Calculated volume per atom, density and minimum direct gap for crystals of space group P-3m1

Using SIESTA 5.4.2 and LDA+U, we determined the volume per atom, density and minimum direct gap of 7 crystals of space group P-3m1. The table summarizes these results. The mean atomic mass in the table was obtained directly from the formula and not from the calculations.

```
crystal     volume per atom (Å³)  density (g/cm³)  mean atomic mass (u)  minimum direct gap (eV)
ScGaCu2O4                   11.5             5.54                    38                     2.20
Ca2NiPtO6                   11.6             6.16                    43                     1.28
AlInCu2Se4                  23.6             5.14                    73                     0.80
AlInCu2O4                   11.5             6.01                    42                     1.93
Sr2NiPtO6                   12.4             7.01                    53                     1.17
ScAlCu2O4                   10.9             4.99                    33                     2.59
AlInCu2S4                   20.1             4.10                    50                     1.37
```

A higher mean atomic mass was, as a rule, accompanied by a smaller minimum direct gap. One deviation concerned AlInCu2S4 and Ca2NiPtO6. Although AlInCu2S4 had the higher mean atomic mass, with 50 u against 43 u, its minimum direct gap (1.37 eV) was larger than that of Ca2NiPtO6 (1.28 eV). The minimum direct gap decreased monotonically down the group in the series AlInCu2O4 1.93 eV, AlInCu2S4 1.37 eV, AlInCu2Se4 0.80 eV.